# Density of states near the Fermi level, mean nearest-neighbour distance and surface energy for a set of films with (100) faces

The density of states near the Fermi level, mean nearest-neighbour distance and surface energy of 10 films with (100) faces were calculated with PBEsol in Quantum ESPRESSO 7.5, and the results are collected in the following table.

\begin{tabular}{lrrrrr}
\hline
crystal & crystal structure & film & DOS within 0.2 eV of the Fermi level (states/eV per atom) & mean nearest-neighbour distance (Å) & surface energy (J/m²) \\
\hline
WMo(100) & Cmmm & 9.4 Å & 0.99 & 2.6379 & 3.97 \\
Nb3B2(100) & P4/mbm & 12.3 Å & 0.51 & 2.1673 & 3.50 \\
MoO2(100) & P4\_2/mnm & 6.9 Å & 0.63 & 1.9184 & 1.31 \\
YNi2B2C(100) & I4/mmm & 5.3 Å & 0.50 & 1.8199 & 2.45 \\
SnPb(100) & Pmma & 4.7 Å & 0.88 & 3.1966 & 0.37 \\
NiAs2(100) & Pnnm & 7.1 Å & 0.51 & 2.2804 & 1.49 \\
TiNi4W(100) & C2/m & 7.7 Å & 1.08 & 2.4930 & 2.91 \\
NiIrSi2(100) & Pmn2\_1 & 3.4 Å & 0.71 & 2.2273 & 2.11 \\
IrO2(100) & rutile & 13.5 Å & 0.71 & 1.9517 & 2.25 \\
Nb2CN(100) & Imm2 & 8.9 Å & 0.61 & 2.1365 & 3.02 \\
\hline
\end{tabular}

No crystal in the table exceeds the mean nearest-neighbour distance of SnPb(100) (3.1966 Å), and none falls below that of YNi2B2C(100) (1.8199 Å). Mean nearest-neighbour distance and density of states near the Fermi level are positively correlated in this set: crystals whose mean nearest-neighbour distance is larger mostly have a higher density of states near the Fermi level. Compared with IrO2(100), NiAs2(100) combines a larger mean nearest-neighbour distance (2.2804 Å versus 1.9517 Å) with a lower density of states near the Fermi level (0.51 states/eV per atom versus 0.71 states/eV per atom), contrary to the tendency stated above.